For 18 crystals that contain chromium I have put together the elastic constant C13 and shear modulus below. None of these numbers are measured. They come from SevenNet-l3i5 calculations run in SevenNet 0.13.0.

| crystal | structure | C13 (GPa) | shear modulus (GPa) |
|---|---|---|---|
| Cr3NiPb4 | P-3m1 | 53.8 | 16.71 |
| Cr3NiBi4 | P-3m1 | 51.7 | 18.89 |
| ZrCrSb2 | P-3m1 | 50.9 | 28.76 |
| CrCoTe2 | P-3m1 | 64.2 | 31.11 |
| Cr3NiAs4 | P-3m1 | 81.0 | 43.73 |
| HfCrN2 | P-6 | 139.2 | 45.77 |
| NbCrC | P3m1 | 180.7 | 50.95 |
| ZrHfCrN3 | P3m1 | 160.9 | 60.72 |
| CrNi3 | P-6m2 | 159.7 | 72.56 |
| HfCrN2 | P4/mmm | 170.1 | 73.99 |
| HfTi4CrN6 | P3m1 | 155.6 | 85.47 |
| ZrCrN2 | P4/mmm | 137.8 | 86.74 |
| Hf3CrMo2N6 | P3m1 | 158.9 | 103.15 |
| CrFeB2 | I4_1md | 189.5 | 116.93 |
| CrW3B8 | P3m1 | 230.7 | 123.89 |
| TiCrC2 | R-3m | 179.1 | 124.45 |
| MnCr4FeB4 | P4/m | 253.8 | 143.31 |
| VCr2N3 | R32 | 181.7 | 182.52 |

On the whole, the shear modulus goes up with the elastic constant C13: where the elastic constant C13 is higher, the shear modulus is mostly higher too. Compare NbCrC with ZrCrN2: the elastic constant C13 is 180.7 GPa for NbCrC and 137.8 GPa for ZrCrN2, so NbCrC has the higher elastic constant C13. Even so, its shear modulus of 50.95 GPa is lower than the 86.74 GPa of ZrCrN2.